## Calculated minimum direct gap and ionisation energy for films with (11-20) faces

Listed here are 16 films with (11-20) faces with their minimum direct gap and ionisation energy. These are calculated values, obtained with LDA in the unnamed code, not measurements.

<table>
<tr><th>crystal</th><th>crystal structure</th><th>film</th><th>minimum direct gap (eV)</th><th>ionisation energy (eV)</th></tr>
<tr><td>In2SiS(11-20)</td><td>R3m</td><td>8.5 Å</td><td>0.333</td><td>5.0</td></tr>
<tr><td>Al2GaP3(11-20)</td><td>P3m1</td><td>5.8 Å</td><td>0.493</td><td>5.7</td></tr>
<tr><td>AlInP2(11-20)</td><td>R3m</td><td>6.0 Å</td><td>0.579</td><td>5.7</td></tr>
<tr><td>AlGaBiAs(11-20)</td><td>R3m</td><td>8.4 Å</td><td>0.690</td><td>4.8</td></tr>
<tr><td>InCuPI(11-20)</td><td>R3m</td><td>18.6 Å</td><td>0.762</td><td>5.1</td></tr>
<tr><td>Li3Sb(11-20)</td><td>P6_3/mmc</td><td>6.8 Å</td><td>0.882</td><td>4.4</td></tr>
<tr><td>Si2Ge3Sn(11-20)</td><td>P3m1</td><td>8.0 Å, H-capped</td><td>1.090</td><td>4.6</td></tr>
<tr><td>MgSnTeS(11-20)</td><td>R3m</td><td>14.2 Å</td><td>1.121</td><td>4.7</td></tr>
<tr><td>Al2Ga2As3P(11-20)</td><td>R3m</td><td>9.8 Å</td><td>1.174</td><td>5.4</td></tr>
<tr><td>InGaZnO4(11-20)</td><td>R3m</td><td>4.9 Å</td><td>1.186</td><td>6.0</td></tr>
<tr><td>GaSb(11-20)</td><td>–</td><td>8 Å, Sb at the surface</td><td>1.261</td><td>5.0</td></tr>
<tr><td>NaYAsBr(11-20)</td><td>R3m</td><td>4.1 Å</td><td>1.367</td><td>4.5</td></tr>
<tr><td>Zn2AsBr(11-20)</td><td>R3m</td><td>6.1 Å</td><td>1.395</td><td>5.6</td></tr>
<tr><td>Al4C3(11-20)</td><td>R-3m</td><td>6.6 Å</td><td>1.674</td><td>5.0</td></tr>
<tr><td>BP(11-20)</td><td>wurtzite</td><td>9.5 Å</td><td>1.676</td><td>5.7</td></tr>
<tr><td>ScInCdO4(11-20)</td><td>R3m</td><td>3.4 Å</td><td>2.038</td><td>6.3</td></tr>
</table>

Of the crystals listed, ScInCdO4(11-20) has the largest minimum direct gap, at 2.038 eV, and In2SiS(11-20) has the smallest minimum direct gap, at 0.333 eV. The minimum direct gap does not follow the ionisation energy in any clear way across the crystals listed.